A table of mean nearest-neighbour distance and density for crystals that contain tungsten

Here we look at 11 crystals that contain tungsten. Their mean nearest-neighbour distance and density, as listed below, are results of calculations with PBE+D3(BJ), performed in VASP 6.6.1. Unlike the other columns, the mean atomic mass does not come from the calculations but from the formula of each crystal.

```
crystal      structure  mean nearest-neighbour distance (Å)  density (g/cm³)  mean atomic mass (u)
WMoP2Br2         P-6m2                                2.538             7.73                 83.59
TiW2MoS8          Pmm2                                2.401             6.07                 64.00
NbWS4             C2/m                                2.417             6.22                 67.50
TaW3Se6S2           Pm                                2.503             9.01                105.87
TaWO4            P-6m2                                2.066             9.90                 71.46
ReW3Se6S2           Pm                                2.481             9.19                106.31
ReWMo2S8          Pmm2                                2.394             6.58                 68.20
Ti2WMoS8          P3m1                                2.409             4.92                 52.67
W3SnTe2Se6          Pm                                2.588             8.55                116.60
W2Mo2Te3Se5       P3m1                                2.584             8.66                111.44
WMo3TeSe7         P3m1                                2.547             7.85                 96.01
```

- In most cases, a crystal whose mean atomic mass is higher also has a mean nearest-neighbour distance that is larger.
- The tendency does not hold for every pair. Compare TaWO4 and Ti2WMoS8: TaWO4 has the higher mean atomic mass (71.46 u against 52.67 u), while its mean nearest-neighbour distance is smaller (2.066 Å against 2.409 Å).
- One more exception can be observed. Here ReW3Se6S2 shows a higher mean atomic mass than WMoP2Br2, with 106.31 u against 83.59 u, while the mean nearest-neighbour distance of ReW3Se6S2 (2.481 Å) is smaller than that of WMoP2Br2 (2.538 Å).
- The mean nearest-neighbour distance ranges from 2.066 Å for TaWO4 to 2.588 Å for W3SnTe2Se6.